For 10 crystals with the rock-salt structure, the table lists transverse speed of sound and lattice thermal conductivity at 300 K. These are calculated values, obtained with PET-OMAD-S in UPET.

| crystal | transverse speed of sound (km/s) | lattice thermal conductivity at 300 K (W/(m K)) |
|---|---|---|
| CaS | 3.87 | 24.4 |
| CaO | 4.71 | 19.8 |
| MgS | 4.48 | 17.4 |
| CaSe | 2.87 | 14.7 |
| SrSe | 2.40 | 12.8 |
| NaF | 3.36 | 12.6 |
| SrS | 2.93 | 10.2 |
| ZnO | 3.20 | 7.0 |
| BaSe | 2.01 | 6.0 |
| BaS | 2.33 | 5.6 |

The lattice thermal conductivity at 300 K is highest for CaS, at 24.4 W/(m K), and lowest for BaS, at 5.6 W/(m K). In most cases a higher transverse speed of sound goes with a higher lattice thermal conductivity at 300 K, although there are exceptions.

ZnO has a higher transverse speed of sound than SrSe (3.20 km/s against 2.40 km/s), but its lattice thermal conductivity at 300 K, 7.0 W/(m K), is lower than that of SrSe, 12.8 W/(m K). NaF is another exception: its transverse speed of sound is higher than that of CaSe (3.36 km/s against 2.87 km/s), yet its lattice thermal conductivity at 300 K is lower (12.6 W/(m K) against 14.7 W/(m K)).